For 6 crystals that contain gallium, the band gaps given here come from HLE17 calculations run in VASP 6.6.1. Before these calculations, all structures had been relaxed with HSE06. The mean atomic mass is not a calculated result but follows from the formula.

```json
[
  {"crystal": "Sc3Ga5N8", "structure": "I-4m2", "mean atomic mass (u)": 37.2, "band gap (eV)": 2.676},
  {"crystal": "GaN", "structure": "zinc blende", "mean atomic mass (u)": 41.9, "band gap (eV)": 2.297},
  {"crystal": "AlGaCu2Se4", "structure": "I-4", "mean atomic mass (u)": 67.5, "band gap (eV)": 1.335},
  {"crystal": "GaAlAs2", "structure": "P3m1", "mean atomic mass (u)": 61.6, "band gap (eV)": 1.101},
  {"crystal": "AlGaAu2Se4", "structure": "I-4", "mean atomic mass (u)": 100.8, "band gap (eV)": 0.528},
  {"crystal": "GaCdSbSe", "structure": "R3m", "mean atomic mass (u)": 95.7, "band gap (eV)": 0.434}
]
```

A higher mean atomic mass generally goes with a smaller band gap across these crystals. Compare AlGaCu2Se4 with GaAlAs2: the mean atomic mass is 67.5 u against 61.6 u, while the band gap is 1.335 eV against 1.101 eV, so the band gap of AlGaCu2Se4 is larger despite its higher mean atomic mass. The band gap ranges from 0.434 eV for GaCdSbSe to 2.676 eV for Sc3Ga5N8. For the 3 crystals that contain selenium, the mean band gap comes to 0.766 eV, while the other crystals give 2.025 eV.